Here we compare 10 crystals of the CsCl type by their density and lattice parameter a. The values are not measured but calculated, with PET-OMat-S+D3(BJ) in UPET 0.3.1. The mean atomic mass is not a result of the calculations. It follows directly from the chemical formula.

| crystal | mean atomic mass (u) | density (g/cm³) | a (Å) |
|---|---|---|---|
| CsAu | 164.9 | 7.162 | 4.245 |
| CsI | 129.9 | 4.525 | 4.568 |
| BaSe | 108.2 | 5.793 | 3.958 |
| CsBr | 106.4 | 4.419 | 4.308 |
| SrSe | 83.3 | 5.167 | 3.769 |
| RbBr | 82.7 | 3.955 | 4.110 |
| CsF | 76.0 | 5.165 | 3.655 |
| RbCl | 60.5 | 3.317 | 3.926 |
| CaSe | 59.5 | 4.250 | 3.596 |
| NaCl | 29.2 | 2.399 | 3.433 |

By and large, mean atomic mass and density rise together in this table, with a higher mean atomic mass usually meaning a higher density. Not every pair fits, however. For CsI and SrSe the mean atomic mass is 129.9 u and 83.3 u, and the density is 4.525 g/cm³ and 5.167 g/cm³, so the higher mean atomic mass here goes with the lower density. CsI falls below SrSe in density despite its heavier atoms, because its volume per atom of 47.67 Å³ exceeds that of SrSe, 26.77 Å³, and density is the ratio of mean atomic mass to volume per atom. Likewise, CsBr and CsF do not follow the pattern. The mean atomic mass of CsBr is higher than that of CsF (106.4 u and 76.0 u respectively), whereas its density is lower (4.419 g/cm³ against 5.165 g/cm³). The heavier atoms of CsBr would by themselves make it denser than CsF. They occupy more space, however, at 39.99 Å³ per atom against 24.42 Å³, and this is what makes CsBr the less dense crystal, because density is the mean atomic mass divided by the volume per atom. If we separate the 4 crystals that contain caesium from the rest, we find a mean density of 5.318 g/cm³ for them and of 4.147 g/cm³ for the others.